**Density of states near the Fermi level and volume per atom in crystals that contain titanium**

We calculated the density of states near the Fermi level and volume per atom of 7 crystals that contain titanium. The method was PBE. The program was VASP 6.6.1. The results are collected in the table below.

| crystal | structure | DOS within 0.2 eV of the Fermi level (states/eV per atom) | volume per atom (Å³) |
|---|---|---|---|
| TiTaW2Si4 | Pmm2 | 0.45 | 15.3 |
| TiFeH2 | Cmmm | 0.66 | 7.5 |
| Ti2TaRu4Mo | P4/mmm | 1.13 | 15.1 |
| TiGa3 | P4/mmm | 0.67 | 17.3 |
| TiAlCoPt | P4mm | 0.89 | 14.0 |
| Ti3NbC4 | R-3m | 0.26 | 10.5 |
| Ti3Ge3S2O2 | C2 | 0.61 | 15.7 |

Which crystal has the highest density of states near the Fermi level? The answer is Ti2TaRu4Mo, with 1.13 states/eV per atom. The lowest density of states near the Fermi level is found for Ti3NbC4, with 0.26 states/eV per atom. The volume per atom does not rise or fall in any clear way with the density of states near the Fermi level. For these crystals, the two seem unrelated. TiFeH2 and TiGa3 make an instructive pair. The density of states near the Fermi level is 0.66 states/eV per atom for TiFeH2 and 0.67 states/eV per atom for TiGa3. The volume per atom, however, is 7.5 Å³ for TiFeH2 and 17.3 Å³ for TiGa3.

A calculation does not prove that a crystal can be made. Some of these crystals exist only on paper.